Table of gap between filled and empty levels, change in volume per atom and substitution energy for point defects in crystals that contain oxygen

The table lists 9 point defects in crystals that contain oxygen with their gap between filled and empty levels, change in volume per atom and substitution energy. All values were calculated with r2SCAN in the unnamed plane-wave code.

| crystal | crystal structure | defect | gap between filled and empty levels (eV) | change in volume (%) | substitution energy (eV) |
|---|---|---|---|---|---|
| SnO2 | Pa-3 | As-doped, cell of 24 atoms | 0.000 | 9.438 | 7.16 |
| YScSi2O7 | C2 | Sb-doped, cell of 33 atoms | 1.179 | 2.900 | 6.81 |
| Ba2In2O5 | Ima2 | Pb-doped, cell of 36 atoms | 0.000 | 2.115 | 2.38 |
| MgAl2O4 | spinel | Ge-doped, cell of 56 atoms | 0.449 | 1.452 | 6.59 |
| LaN3O6 | R3m | Sr-doped, cell of 50 atoms | 0.000 | 0.694 | 2.94 |
| ZrO2 | P4_2/nmc | Sn-doped, cell of 48 atoms | 4.654 | 0.436 | 6.04 |
| Cd5S4O | I-4m2 | P-doped, cell of 30 atoms | 0.301 | 0.261 | 2.59 |
| Ba2ZrTiO6 | Fm-3m | Hf-doped, cell of 40 atoms | 2.827 | −0.235 | −0.23 |
| BaTiO3 | Amm2 | Lu-doped, cell of 40 atoms | 0.000 | −2.362 | 0.42 |

Of all entries, As-doped SnO2 has the largest change in volume per atom (9.438 %). At the other end stands Lu-doped BaTiO3, with −2.362 %. On the whole, the change in volume per atom is larger where the substitution energy is higher. This is a tendency, not a law. Sn-doped ZrO2 is an exception. Its substitution energy is higher than that of Pb-doped Ba2In2O5 (6.04 eV against 2.38 eV). Yet its change in volume per atom, 0.436 %, is smaller than that of Pb-doped Ba2In2O5, 2.115 %.

We treat neutral defects only. The energies assume that atoms are exchanged with the pure elements.